Below you will find 13 crystals of two elements. Their Fermi velocity, mean nearest-neighbour distance and density were computed with PBE+D2 in Quantum ESPRESSO. Unlike the other columns, the mean atomic mass is taken from the formula and not from the calculations.

| crystal | structure | mean Fermi velocity (×10⁵ m/s) | mean atomic mass (u) | mean nearest-neighbour distance (Å) | density (g/cm³) |
|---|---|---|---|---|---|
| ScAl3 | Cu3Au type | 7.255 | 31.5 | 2.898 | 3.036 |
| SbTe | P6_3/mmc | 5.109 | 124.7 | 3.041 | 5.515 |
| AlFe | CsCl type | 3.234 | 41.4 | 2.464 | 5.969 |
| FeS | NiAs type | 2.679 | 44.0 | 2.286 | 6.123 |
| NbSe2 | CdI2 type | 4.719 | 83.6 | 2.605 | 6.326 |
| ZrTe2 | CdI2 type | 5.000 | 115.5 | 2.895 | 6.434 |
| FeSe | NiAs type | 2.738 | 67.4 | 2.503 | 7.324 |
| CoTe2 | CdI2 type | 5.387 | 104.7 | 2.562 | 7.641 |
| FeTe | NiAs type | 2.755 | 91.7 | 2.602 | 8.331 |
| NbMo | R-3m | 5.965 | 94.4 | 2.715 | 9.100 |
| NbMo | Cmmm | 7.479 | 94.4 | 2.773 | 9.332 |
| FePd | WC type | 3.353 | 81.1 | 2.646 | 10.031 |
| CoPd | WC type | 3.337 | 82.7 | 2.596 | 10.673 |

If you compare pairs of crystals, the one with the larger mean nearest-neighbour distance mostly also has the higher Fermi velocity. An example that breaks the pattern: FePd (mean nearest-neighbour distance 2.646 Å, Fermi velocity 3.353 ×10⁵ m/s) and CoTe2 (mean nearest-neighbour distance 2.562 Å, Fermi velocity 5.387 ×10⁵ m/s). Although the mean nearest-neighbour distance of FePd is larger, its Fermi velocity is lower. Likewise, SbTe and NbMo (Cmmm) do not follow the pattern. Although the mean nearest-neighbour distance of SbTe (3.041 Å) is larger than that of NbMo (Cmmm) (2.773 Å), the Fermi velocity of SbTe (5.109 ×10⁵ m/s) is lower than that of NbMo (Cmmm) (7.479 ×10⁵ m/s).